# Effective electron mass, mean nearest-neighbour distance, formation energy and effective hole mass across crystals of three elements, calculated values

The table below lists the effective electron mass, mean nearest-neighbour distance, formation energy and effective hole mass of 15 crystals of three elements, which I calculated with r2SCAN in VASP.

```
crystal,electron mass (mₑ),mean nearest-neighbour distance (Å),formation energy (eV/atom),hole mass (mₑ)
Al3B2P5 (R3m),0.381,2.136,-0.36,0.4
ZnCd3S4 (Cm),0.166,2.441,-0.83,0.4
MgGeO3 (R-3),0.355,1.897,-2.40,1.9
KBaI3 (Pnma),0.351,3.452,-2.04,1.2
YBiO3 (P-3m1),0.568,2.331,-2.53,1.0
Al3InN4 (Cm),0.260,1.920,-1.21,0.7
NaAgS (I4/mmm),0.467,2.481,-0.72,1.1
MgPbP2 (I-42d),0.099,2.562,-0.22,0.2
Ca4I5Br3 (Cm),0.665,3.000,-2.14,1.3
Mg5TeSe4 (I-4m2),0.224,2.601,-1.38,0.7
Na3VSe4 (I-43m),0.850,2.557,-1.09,0.6
ScInN2 (I-42d),0.454,2.123,-0.99,1.7
In4AsP3 (Amm2),0.056,2.567,-0.37,0.1
YCuS2 (R-3m),0.696,2.273,-1.54,0.6
Ga5B2N7 (R3m),0.256,1.777,-0.56,0.5
```

Mean nearest-neighbour distance and effective electron mass do not appear to be related in any obvious way here. Of all entries, KBaI3 shows the largest mean nearest-neighbour distance (3.452 Å), while Ga5B2N7 shows the smallest mean nearest-neighbour distance (1.777 Å).